### On the formation energy, mean nearest-neighbour distance, maximum zone-centre phonon frequency without LO shift and shear modulus of crystals that contain nitrogen

What follows is a table of 12 crystals that contain nitrogen together with their formation energy, mean nearest-neighbour distance, maximum zone-centre phonon frequency without LO shift and shear modulus. The values are not measured but calculated, using PET-OMat-S as implemented in UPET 0.3.1.

```json
[
  {"crystal": "Ti5C2N3 (C2/m)", "formation energy (eV/atom)": -1.4538, "mean nearest-neighbour distance (Å)": 2.125, "max. phonon at Γ, no LO shift (cm⁻¹)": 652.12, "shear modulus (GPa)": 183.1},
  {"crystal": "Hf2NbCN2 (P3m1)", "formation energy (eV/atom)": -1.3736, "mean nearest-neighbour distance (Å)": 2.233, "max. phonon at Γ, no LO shift (cm⁻¹)": 628.19, "shear modulus (GPa)": 144.6},
  {"crystal": "Zr5CN4 (R-3m)", "formation energy (eV/atom)": -1.6568, "mean nearest-neighbour distance (Å)": 2.299, "max. phonon at Γ, no LO shift (cm⁻¹)": 569.72, "shear modulus (GPa)": 136.7},
  {"crystal": "Nb2Cr2CN (P4mm)", "formation energy (eV/atom)": -0.4944, "mean nearest-neighbour distance (Å)": 2.041, "max. phonon at Γ, no LO shift (cm⁻¹)": 602.08, "shear modulus (GPa)": 135.9},
  {"crystal": "Zr3HfTi2N6 (Cm)", "formation energy (eV/atom)": -1.7693, "mean nearest-neighbour distance (Å)": 2.199, "max. phonon at Γ, no LO shift (cm⁻¹)": 543.51, "shear modulus (GPa)": 134.8},
  {"crystal": "HfTaCrN3 (P3m1)", "formation energy (eV/atom)": -1.0703, "mean nearest-neighbour distance (Å)": 2.151, "max. phonon at Γ, no LO shift (cm⁻¹)": 541.32, "shear modulus (GPa)": 120.5},
  {"crystal": "TiWN (P3m1)", "formation energy (eV/atom)": -0.8112, "mean nearest-neighbour distance (Å)": 2.096, "max. phonon at Γ, no LO shift (cm⁻¹)": 562.73, "shear modulus (GPa)": 111.3},
  {"crystal": "YScAlN3 (Cm)", "formation energy (eV/atom)": -1.5028, "mean nearest-neighbour distance (Å)": 2.138, "max. phonon at Γ, no LO shift (cm⁻¹)": 679.24, "shear modulus (GPa)": 104.5},
  {"crystal": "Y2Sc4GaN7 (R3m)", "formation energy (eV/atom)": -1.5866, "mean nearest-neighbour distance (Å)": 2.287, "max. phonon at Γ, no LO shift (cm⁻¹)": 622.70, "shear modulus (GPa)": 96.3},
  {"crystal": "YMgGaSnN4 (Pm)", "formation energy (eV/atom)": -0.6389, "mean nearest-neighbour distance (Å)": 2.067, "max. phonon at Γ, no LO shift (cm⁻¹)": 618.80, "shear modulus (GPa)": 49.0},
  {"crystal": "TaAlN2 (P-6)", "formation energy (eV/atom)": -0.7979, "mean nearest-neighbour distance (Å)": 2.027, "max. phonon at Γ, no LO shift (cm⁻¹)": 681.57, "shear modulus (GPa)": 38.4},
  {"crystal": "AlInSbN (R3m)", "formation energy (eV/atom)": -0.0171, "mean nearest-neighbour distance (Å)": 2.172, "max. phonon at Γ, no LO shift (cm⁻¹)": 659.78, "shear modulus (GPa)": 22.6}
]
```

Among these crystals the formation energy is highest for AlInSbN, at -0.0171 eV/atom, and lowest for Zr3HfTi2N6, at -1.7693 eV/atom. A tendency can be seen between the two properties, in that a higher formation energy usually comes with a smaller mean nearest-neighbour distance. Compare AlInSbN and TiWN. Although the formation energy of AlInSbN is higher (-0.0171 eV/atom against -0.8112 eV/atom), its mean nearest-neighbour distance (2.172 Å) is larger than the 2.096 Å of TiWN. Calculations of this kind do not show whether all of these crystals can actually be made, and some of them exist only on paper.